Below are the calculated surface energy and mean nearest-neighbour distance of 17 films that contain nitrogen. All values come from SevenNet-l3i5 calculations in SevenNet.

| crystal | crystal structure | film | surface energy (J/m²) | mean nearest-neighbour distance (Å) |
|---|---|---|---|---|
| Na3N(11-20) | P6/mmm | 6.6 Å | 0.30 | 2.385 |
| YIn2N3(001) | Immm | 19.9 Å | 1.57 | 2.311 |
| Hf4C3N(11-20) | R-3m | 4.9 Å | 3.17 | 2.213 |
| Hf4CN(010) | Cmmm | 3.8 Å | 1.42 | 2.193 |
| Zr2HfCN2(110) | I4mm | 4.6 Å | 1.28 | 2.179 |
| ZrTiN(010) | Cmmm | 15.4 Å | 1.47 | 2.151 |
| ScAlN2(110) | P4/mmm | 12.9 Å | 0.83 | 2.104 |
| ZrWN2(11-20) | P-6m2 | 5.5 Å | 0.63 | 2.047 |
| Sc2Al2InN5(100) | C2/m | 8.8 Å | 2.09 | 2.022 |
| Ti2N(101) | rutile | 5.1 Å | 1.71 | 2.017 |
| Al2InAsN2(11-20) | P3m1 | 3.5 Å | 0.44 | 1.955 |
| NbNO(001) | P2_1/c | 7.6 Å | 1.09 | 1.935 |
| AlN(110) | rock salt | 5.7 Å | 2.91 | 1.901 |
| Al2GaInN4(11-20) | P3m1 | 4.9 Å | 1.59 | 1.889 |
| AlGa2N3(11-20) | P3m1 | 4.8 Å | 1.89 | 1.867 |
| ZnSiN2(11-20) | R3m | 6.1 Å | 1.11 | 1.762 |
| TiSiN2O(010) | Cc | 11.6 Å | 1.45 | 1.703 |

No clear link between the surface energy and the mean nearest-neighbour distance is apparent in these data. The mean nearest-neighbour distance ranges from 1.703 Å for TiSiN2O(010) to 2.385 Å for Na3N(11-20).